**Elastic constant C33, minimum optical phonon frequency and Young's modulus for a set of crystals that contain sulfur**

Listed below are the elastic constant C33, minimum optical phonon frequency and Young's modulus of 14 crystals that contain sulfur, as calculated in UPET 0.3.1 with PET-OMAD-S.

```
crystal     structure  C33 (GPa)  min. optical phonon at Γ (cm⁻¹)  Young's modulus (GPa)
TiS         NiAs type     288.96                              238                 252.99
Al2CS            P3m1     169.23                              152                 150.23
Ga2S3            R-3c     147.31                               68                  78.14
LiNbS2       P6_3/mmc     124.11                               58                 130.86
CdCu3Se2S2       P3m1     120.74                               30                  32.68
Zn3Hg3Se5S       P3m1     109.31                               15                  50.70
Zn2CdTeS2        P3m1     105.89                               42                  59.82
Zn2TeS          P-4m2      86.70                               68                  75.02
Mg3TeS2          P3m1      78.39                               44                  40.65
CdHg2S3         I-4m2      68.58                               24                  41.65
Ba2SnS3         P-3m1      67.74                               23                  61.89
Mg3HgS4         P-4m2      65.38                               36                  45.51
BaPb3Se2S2       R-3m      63.99                               31                  62.12
Nb2S5          I4/mmm      50.73                              −61                  48.58
```

A tendency can be observed for the Young's modulus to be higher in crystals whose minimum optical phonon frequency is higher, though not without exceptions. Mg3TeS2 departs from this tendency: its minimum optical phonon frequency is higher than that of Ba2SnS3 (44 cm⁻¹ against 23 cm⁻¹), yet its Young's modulus is lower (40.65 GPa against 61.89 GPa). Another case of this kind concerns CdCu3Se2S2 and Nb2S5. Of the two, CdCu3Se2S2 has the higher minimum optical phonon frequency, 30 cm⁻¹ as opposed to −61 cm⁻¹, whereas its Young's modulus is lower: 32.68 GPa against 48.58 GPa for Nb2S5. Among these crystals, the Young's modulus is highest for TiS (252.99 GPa) and lowest for CdCu3Se2S2 (32.68 GPa). It should be borne in mind that a negative frequency in the table stands for an imaginary one, and that an imaginary frequency means the structure is not stable in the form considered.